The table lists change in volume per atom and distance to the site's neighbours for 12 sulfur-doped crystals, all calculated with PBE in Quantum ESPRESSO.

| crystal | crystal structure | defect | change in volume (%) | mean distance to neighbours (Å) |
|---|---|---|---|---|
| Cd2TeSe | P3m1 | S-doped, cell of 36 atoms | −0.64 | 2.63 |
| BN | I-4m2 | S-doped, −2% biaxial strain in the (001) plane, cell of 32 atoms | 2.83 | 1.79 |
| Cs3Y3N2 | P-62m | S-doped, cell of 24 atoms | 0.21 | 2.79 |
| BaClF | P4/nmm | S-doped, cell of 24 atoms | 0.61 | 3.32 |
| NbN | I4_1md | S-doped, cell of 36 atoms | 2.39 | 2.36 |
| AlIn2P3 | P3m1 | S-doped, cell of 24 atoms | 0.63 | 2.59 |
| YSc4N5 | C2/m | S-doped, cell of 30 atoms | 3.03 | 2.47 |
| SiGeN2O | Cm | S-doped, cell of 30 atoms | 2.53 | 2.28 |
| Ga6SbAs2P3 | P3m1 | S-doped, cell of 36 atoms | 0.05 | 2.51 |
| Al2PN | P3m1 | S-doped, cell of 36 atoms | 4.40 | 2.46 |
| Zr4C3N | R-3m | S-doped, cell of 32 atoms | 2.81 | 2.51 |
| Li2CN2 | I4/mmm | S-doped, cell of 45 atoms | 4.10 | 1.63 |

Range of change in volume per atom: from −0.64 % for S-doped Cd2TeSe up to 4.40 % for S-doped Al2PN. Set side by side, distance to the site's neighbours and change in volume per atom mostly run against each other, a larger distance to the site's neighbours going with a smaller change in volume per atom. Not every pair follows the tendency. The distance to the site's neighbours of S-doped YSc4N5 is larger than that of S-doped SiGeN2O (2.47 Å versus 2.28 Å), while its change in volume per atom of 3.03 % is larger than the 2.53 % of S-doped SiGeN2O. One more exception: S-doped Al2PN has a larger distance to the site's neighbours than S-doped BN (2.46 Å against 1.79 Å), and yet its change in volume per atom of 4.40 % is larger than S-doped BN's 2.83 %. Those that contain nitrogen, 8 in number, average a change in volume per atom of 2.79 %. For the other crystals the mean is 0.16 %.